The table lists 17 crystals that contain platinum with their Fermi velocity, basal-plane phonon-limited resistivity at 300 K and electron–phonon coupling constant. All values were calculated with PBEsol in the unnamed plane-wave code.

| crystal | structure | mean Fermi velocity (×10⁵ m/s) | basal-plane phonon-limited resistivity at 300 K (μΩ cm) | electron–phonon coupling λ |
|---|---|---|---|---|
| Pd3Pt | P-6m2 | 2.5 | 15.71 | 0.6 |
| Cu2PtRh | P4mm | 2.9 | 12.66 | 0.3 |
| AgPt2 | I4/mmm | 3.3 | 13.23 | 0.4 |
| PtRh | P4/nmm | 3.5 | 6.98 | 0.4 |
| PtRh3 | P-6m2 | 3.5 | 13.14 | 0.5 |
| CuPt | P4/mmm | 3.7 | 6.75 | 0.3 |
| PtRh | I4_1/amd | 3.8 | 7.04 | 0.4 |
| NbPtIrRu | P4mm | 4.0 | 13.46 | 0.5 |
| PtRh3 | I4/mmm | 4.1 | 5.49 | 0.4 |
| PtRhIr2 | I4/mmm | 4.5 | 7.09 | 0.4 |
| PtRhMo2 | P4mm | 4.9 | 10.39 | 0.5 |
| AlCuPt2 | P3m1 | 6.2 | 4.96 | 0.2 |
| Cu3Pt | I4/mmm | 7.2 | 2.90 | 0.1 |
| AgPt | R-3m | 8.5 | 3.74 | 0.2 |
| LiPt | WC type | 8.7 | 3.25 | 0.2 |
| Ag2Pt | CdI2 type | 9.0 | 2.95 | 0.2 |
| ZnPt | P4/mmm | 11.4 | 3.64 | 0.2 |

On the whole, the basal-plane phonon-limited resistivity at 300 K is lower where the Fermi velocity is higher. This is a tendency, not a law. Compare PtRhMo2 and CuPt. The Fermi velocity of PtRhMo2 is higher, at 4.9 ×10⁵ m/s against 3.7 ×10⁵ m/s. Yet its basal-plane phonon-limited resistivity at 300 K is higher: 10.39 μΩ cm against 6.75 μΩ cm.

The same holds for NbPtIrRu and PtRh (P4/nmm). The Fermi velocity of NbPtIrRu is 4.0 ×10⁵ m/s, and that of PtRh (P4/nmm) is 3.5 ×10⁵ m/s. Thus NbPtIrRu has the higher Fermi velocity. Its basal-plane phonon-limited resistivity at 300 K of 13.46 μΩ cm is nevertheless higher than the 6.98 μΩ cm of PtRh (P4/nmm). The Fermi velocity reaches its maximum for ZnPt and its minimum for Pd3Pt. The two values are 11.4 ×10⁵ m/s and 2.5 ×10⁵ m/s. Consider the 7 crystals that contain rhodium. Their mean Fermi velocity is 3.9 ×10⁵ m/s. The remaining crystals average 6.5 ×10⁵ m/s.